Runs in VASP 6.6.1 with PBEsol gave the formation energy, net spin moment per atom and mean nearest-neighbour distance of the 14 crystals that contain europium listed in the table. Mean atomic masses were taken from the formulas, not from the calculations.

| crystal | structure | formation energy (eV/atom) | mean atomic mass (u) | net moment per atom (μB) | mean nearest-neighbour distance (Å) |
|---|---|---|---|---|---|
| KEuZn5Pd5 | Cmm2 | -0.436 | 87.5 | 0.6 | 2.648 |
| KEuHfNbO6 | F-43m | -3.054 | 55.8 | 0.7 | 2.164 |
| EuNb2O6 | P4/mmm | -2.986 | 48.2 | 0.7 | 2.038 |
| SrEuVO4 | I4mm | -2.944 | 50.6 | 1.1 | 2.068 |
| SrEuGe4 | I-4m2 | -0.557 | 88.4 | 1.1 | 2.693 |
| EuAg3Hg2 | Cmmm | -0.215 | 146.1 | 1.2 | 2.885 |
| LaEuO3 | P3m1 | -3.250 | 67.8 | 1.2 | 2.368 |
| EuNbO3 | cubic perovskite | -2.924 | 58.6 | 1.4 | 2.168 |
| EuAl2Si2 | P-3m1 | -0.393 | 52.4 | 1.4 | 2.603 |
| EuAl3Ga | I-4m2 | -0.328 | 60.5 | 1.4 | 2.708 |
| Eu3In4Ni4 | I-43m | -0.363 | 104.5 | 1.9 | 2.658 |
| CaEuBi | I4/mmm | -0.801 | 133.7 | 2.5 | 3.244 |
| Eu2AgGe | Heusler | -0.539 | 121.1 | 3.4 | 3.170 |
| Eu4Te2SeS | P4/mmm | -1.858 | 121.8 | 3.5 | 3.031 |

CaEuBi came out with the largest mean nearest-neighbour distance (3.244 Å), while EuNb2O6 had the smallest mean nearest-neighbour distance (2.038 Å). The table showed a tendency for the mean atomic mass to be higher in crystals whose mean nearest-neighbour distance was larger. Against this tendency, the mean atomic mass of EuAl2Si2 (52.4 u) was lower than that of EuNbO3 (58.6 u), even though EuAl2Si2 had the larger mean nearest-neighbour distance (2.603 Å against 2.168 Å).